## Table of band gap, mean nearest-neighbour distance, surface energy and ionisation energy for films with (010) faces that contain arsenic

Here are 13 films with (010) faces that contain arsenic. For each I give the band gap, mean nearest-neighbour distance, surface energy and ionisation energy as I calculated them at the PBEsol level with Quantum ESPRESSO.

```
crystal             crystal structure    film  band gap (eV)  mean nearest-neighbour distance (Å)  surface energy (J/m²)  ionisation energy (eV)
CuAsS(010)                       Pnma   5.6 Å           0.87                                 2.19                  0.499                   4.959
In2SbAs(010)                       Cm   6.7 Å           0.22                                 2.68                  0.511                   4.743
CdAs(010)                        Pbca   7.8 Å           0.65                                 2.56                  0.522                   4.591
Al2GaIn2As5(010)                   Cm   4.1 Å           1.63                                 2.45                  0.547                   5.349
AlIn5As6(010)                      Cm  12.8 Å           0.73                                 2.56                  0.548                   4.938
Sr3As4(010)                      Fdd2  13.3 Å           0.63                                 2.76                  0.555                   3.410
Al3Sb2As(010)                    Imm2  19.1 Å           0.53                                 2.53                  0.634                   4.918
Al2In2BAs5(010)                    Cm   6.0 Å           0.26                                 2.34                  0.678                   5.092
AlGa2AsP2(010)                     Cm   3.9 Å           1.80                                 2.31                  0.691                   5.598
Al3GaIn2As3P3(010)                 Cm  18.2 Å           1.01                                 2.41                  0.776                   5.245
Al3SbAs2(010)                    Imm2  12.4 Å           0.49                                 2.49                  0.801                   4.865
ZnSiAsP(010)                       Cc  11.6 Å           0.69                                 2.30                  0.847                   5.314
Al2GaAsP2(010)                   Imm2  11.7 Å           0.95                                 2.36                  1.029                   5.324
```

I see a general trend: a larger mean nearest-neighbour distance usually comes with a lower ionisation energy. An exception I noticed is Al2GaIn2As5(010): its mean nearest-neighbour distance of 2.45 Å is above the 2.19 Å of CuAsS(010), but its ionisation energy, 5.349 eV, is higher than the 4.959 eV I get for CuAsS(010). I get the largest mean nearest-neighbour distance for Sr3As4(010) (2.76 Å) and the smallest mean nearest-neighbour distance for CuAsS(010) (2.19 Å).